Crystals of the Cu3Au type: Young's modulus, Poisson's ratio and elastic constant C44

The table below lists the Young's modulus, Poisson's ratio and elastic constant C44 of 7 crystals of the Cu3Au type, which we calculate with LDA in Quantum ESPRESSO 7.5.

| crystal | Young's modulus (GPa) | Poisson's ratio | C44 (GPa) |
|---|---|---|---|
| Mg3Sb | 51.6 | 0.318 | 22.85 |
| ScPd3 | 205.0 | 0.319 | 105.11 |
| ScPt3 | 302.4 | 0.296 | 143.22 |
| NiMo3 | 250.2 | 0.351 | 156.92 |
| AgMo3 | 273.5 | 0.325 | 171.70 |
| TiIr3 | 492.2 | 0.263 | 264.28 |
| NbIr3 | 570.6 | 0.239 | 278.41 |

- NiMo3 has the highest Poisson's ratio in the table, 0.351, and NbIr3 has the lowest, 0.239.
- Crystals with a higher Young's modulus tend to have a lower Poisson's ratio, though the relation is not strict.
- An exception is NiMo3: its Young's modulus of 250.2 GPa is higher than that of Mg3Sb (51.6 GPa), while its Poisson's ratio of 0.351 is higher than that of Mg3Sb (0.318).